The table lists the work function, surface energy and maximum atomic spin moment of 6 films with (11-20) faces. All values were calculated with PBEsol in SIESTA.

\begin{tabular}{lrrrrr}
\hline
crystal & crystal structure & film & work function (eV) & surface energy (J/m²) & max. spin moment of an atom (μB) \\
\hline
MnCoGe(11-20) & P6\_3/mmc & 6.0 Å & 4.63 & 2.1 & 3.068 \\
CoPd(11-20) & WC type & 5.3 Å & 4.46 & 2.3 & 2.072 \\
Cr2SbTe(11-20) & P-6m2 & 4.0 Å & 4.46 & 0.7 & 3.430 \\
CrTe(11-20) & NiAs type & 4.0 Å & 4.08 & 0.5 & 3.530 \\
Co2RhRu2(11-20) & R3m & 7.8 Å & 4.24 & 3.1 & 1.670 \\
NbMnAs2(11-20) & P-3m1 & 6.8 Å & 4.49 & 1.5 & 3.638 \\
\hline
\end{tabular}

A tendency is seen between surface energy and maximum atomic spin moment. Where the surface energy is higher, the maximum atomic spin moment is mostly smaller. One exception is NbMnAs2(11-20) compared with Cr2SbTe(11-20): NbMnAs2(11-20) has the higher surface energy of the two (1.5 J/m² against 0.7 J/m²), yet its maximum atomic spin moment is larger (3.638 μB against 3.430 μB). Of all entries, the surface energy of Co2RhRu2(11-20) is highest (3.1 J/m²). That of CrTe(11-20) is lowest (0.5 J/m²).